## A table of Fermi velocity and mean nearest-neighbour distance for crystals that contain iridium

In the table that follows, each of 6 crystals that contain iridium is listed with its Fermi velocity and mean nearest-neighbour distance, as calculated in VASP 6.6.1 with rMS-RPBEl.

```json
[
  {"crystal": "IrSi", "structure": "CsCl type", "mean Fermi velocity (×10⁵ m/s)": 3.254, "mean nearest-neighbour distance (Å)": 2.58},
  {"crystal": "TiVIrMo", "structure": "F-43m", "mean Fermi velocity (×10⁵ m/s)": 3.492, "mean nearest-neighbour distance (Å)": 2.66},
  {"crystal": "TiIrWMo", "structure": "F-43m", "mean Fermi velocity (×10⁵ m/s)": 3.693, "mean nearest-neighbour distance (Å)": 2.70},
  {"crystal": "TiTaIrMo", "structure": "F-43m", "mean Fermi velocity (×10⁵ m/s)": 4.672, "mean nearest-neighbour distance (Å)": 2.73},
  {"crystal": "ZrTiIrMo", "structure": "F-43m", "mean Fermi velocity (×10⁵ m/s)": 3.731, "mean nearest-neighbour distance (Å)": 2.78},
  {"crystal": "TaIr", "structure": "P4/mmm", "mean Fermi velocity (×10⁵ m/s)": 6.532, "mean nearest-neighbour distance (Å)": 2.79}
]
```

The Fermi velocity ranges from 3.254 ×10⁵ m/s for IrSi up to 6.532 ×10⁵ m/s for TaIr. If we order the crystals by mean nearest-neighbour distance, the Fermi velocity mostly increases along the list, so a larger mean nearest-neighbour distance tends to come with a higher Fermi velocity. One exception is ZrTiIrMo compared with TiTaIrMo. Its mean nearest-neighbour distance of 2.78 Å exceeds the 2.73 Å of TiTaIrMo, while its Fermi velocity of 3.731 ×10⁵ m/s is lower than the 4.672 ×10⁵ m/s of TiTaIrMo.